Gap between filled and empty levels and defect formation energy for a set of point defects in crystals that contain bromine

The values in the table come from PBEsol calculations in GPAW 26.7.0 and give the gap between filled and empty levels and defect formation energy of 9 point defects in crystals that contain bromine.

| crystal | crystal structure | defect | gap between filled and empty levels (eV) | defect formation energy (eV) |
|---|---|---|---|---|
| MgSn2Br6 | P-31m | Mg-on-Sn antisite, cell of 27 atoms | 1.8 | -2.1 |
| CsBr | CsCl type | Cs vacancy, cell of 31 atoms | 0.0 | 0.6 |
| Na2BrF | R-3m | Na interstitial, cell of 53 atoms | 0.0 | 1.9 |
| Hg3Te2Br2 | I2_13 | Br vacancy, cell of 27 atoms | 0.0 | 2.0 |
| Li5BrCl4 | Immm | Cl interstitial, cell of 31 atoms | 0.4 | 2.2 |
| Cs2Ge2Br3Cl3 | Cm | Cl vacancy (1-fold site), cell of 29 atoms | 0.0 | 3.0 |
| CaBrF | P4/nmm | Br vacancy, cell of 23 atoms | 0.2 | 4.2 |
| Li6BrCl5 | P2/m | Cl vacancy (site 2 of 3), cell of 23 atoms | 0.3 | 4.6 |
| InBiBr6 | – | Bi vacancy, sheet, cell of 31 atoms | 0.8 | 5.5 |

The Bi vacancy in InBiBr6 has the highest defect formation energy in the table, 5.5 eV, and the Mg-on-Sn antisite in MgSn2Br6 has the lowest, -2.1 eV. Comparing the gap between filled and empty levels with the defect formation energy, we see no consistent pattern in this table. Defect energies refer to neutral defects, with atoms exchanged with the pure elements.